# Band gap, electron affinity and ionisation energy of films with (11-20) faces that contain sulfur

The table lists band gap, electron affinity and ionisation energy for 7 films with (11-20) faces that contain sulfur. All values were calculated with PW91 in VASP 6.6.1. All structures come from an earlier relaxation with PBEsol.

```
crystal,crystal structure,film,band gap (eV),electron affinity (eV),ionisation energy (eV)
Al2CS(11-20),R3m,6.9 Å,1.1,3.8,4.884
SnPbTeS(11-20),R3m,4.3 Å,1.2,3.5,4.679
NaS(11-20),P6_3/mmc,11.1 Å,1.3,2.9,4.145
ZnHgSeS(11-20),P3m1,8.0 Å,1.3,4.4,5.679
CdHgS2(11-20),P3m1,8.3 Å,1.4,4.5,5.934
ZnCdSeS(11-20),R3m,8.1 Å,1.8,4.1,5.899
CdHgTeS(11-20),P3m1,4.4 Å,2.0,3.6,5.550
```

CdHgS2(11-20) has the largest electron affinity in the table, at 4.5 eV. NaS(11-20) has the smallest electron affinity, at 2.9 eV. Crystals with a higher ionisation energy mostly have a larger electron affinity as well. The trend is not strict. Not every crystal fits. ZnCdSeS(11-20) has a higher ionisation energy than ZnHgSeS(11-20) (5.899 eV against 5.679 eV), but a smaller electron affinity (4.1 eV against 4.4 eV). The 3 crystals that contain mercury have a mean electron affinity of 4.2 eV. The others average 3.6 eV.